Data brief: mean nearest-neighbour distance, shear modulus and Debye temperature of crystals that contain cobalt

Below are mean nearest-neighbour distance, shear modulus and Debye temperature of 13 crystals that contain cobalt. None of the values is measured. They were computed in SevenNet with SevenNet-0. The mean atomic mass column needs no calculation. The formula alone fixes it.

| crystal | mean atomic mass (u) | mean nearest-neighbour distance (Å) | shear modulus (GPa) | elastic Debye temperature (K) |
|---|---|---|---|---|
| Co3Ni4Cu (P2/m) | 59.39 | 2.47 | 64.2 | 402.6 |
| Fe2Co3Ni2Pt7 (P4mm) | 126.53 | 2.63 | 61.5 | 280.2 |
| Co6PdPtSi8 (R3) | 54.99 | 2.34 | 61.5 | 415.3 |
| TaNbCo4 (Pmma) | 84.93 | 2.51 | 55.1 | 321.0 |
| FeCo3 (C2/m) | 58.16 | 2.48 | 53.5 | 372.9 |
| Co3Ru (Cmc2_1) | 69.47 | 2.48 | 49.9 | 332.9 |
| TiNb2Co8W (P3m1) | 74.08 | 2.47 | 49.6 | 325.5 |
| ZrCoNiSi2 (I-4m2) | 53.00 | 2.39 | 48.7 | 386.5 |
| Co9Cu5 (Amm2) | 60.58 | 2.43 | 48.7 | 349.1 |
| CoPt2RuSi4 (Pm) | 82.81 | 2.40 | 44.5 | 296.2 |
| Co4Rh3Ru5 (C2) | 87.48 | 2.57 | 44.4 | 286.3 |
| CoPtSiGe (Pm) | 88.68 | 2.35 | 40.6 | 274.2 |
| CoNiW2 (Pmmm) | 121.33 | 2.63 | 34.1 | 214.4 |

Co6PdPtSi8 has the highest Debye temperature in the table: 415.3 K. CoNiW2 has the lowest: 214.4 K. The mean atomic mass and the Debye temperature tend to move in opposite directions. Crystals with a higher mean atomic mass mostly have a lower Debye temperature. Compare Co3Ni4Cu with FeCo3. The mean atomic mass of Co3Ni4Cu is higher, at 59.39 u against 58.16 u. The Debye temperature of Co3Ni4Cu is higher, at 402.6 K against 372.9 K. This breaks the trend.

These calculations do not show whether all of these crystals can be made. Some exist only on paper.